Unnamed-code calculations with PBEsol give the volume per atom and density listed here for 8 crystals of space group P-6m2 that contain bismuth. The atomic mass column is taken from the chemical formula alone.

```
crystal	volume per atom (Å³)	density (g/cm³)	mean atomic mass (u)
Sc2AlBiO6	12.781	5.5	42.19
K3Li3Bi2	33.339	3.5	69.51
K3Na3Bi2	37.505	3.3	75.53
ZnAlCu12Bi2	13.690	9.6	79.55
K2ZnCdBi2	34.760	5.4	112.32
K3Au3Bi2	28.851	8.1	140.77
Nd2GaAu2Bi	24.020	11.1	160.19
InAu2Bi	23.530	12.7	179.44
```

K3Na3Bi2 has the largest volume per atom in the table, 37.505 Å³, and Sc2AlBiO6 the smallest, 12.781 Å³. Crystals with a larger volume per atom mostly have a lower density. An exception: Nd2GaAu2Bi has a larger volume per atom than Sc2AlBiO6 (24.020 Å³ against 12.781 Å³), while its density is higher (11.1 g/cm³ against 5.5 g/cm³). Density is mean atomic mass over volume per atom. For Nd2GaAu2Bi the volume is larger, but the mass, 160.19 u against 42.19 u for Sc2AlBiO6, is larger still. So Nd2GaAu2Bi is denser. Mean volume per atom: 33.614 Å³ for the 4 crystals that contain potassium, 18.505 Å³ for the rest. Some of these crystals exist only on paper. Calculations like these do not tell whether all of them can be made.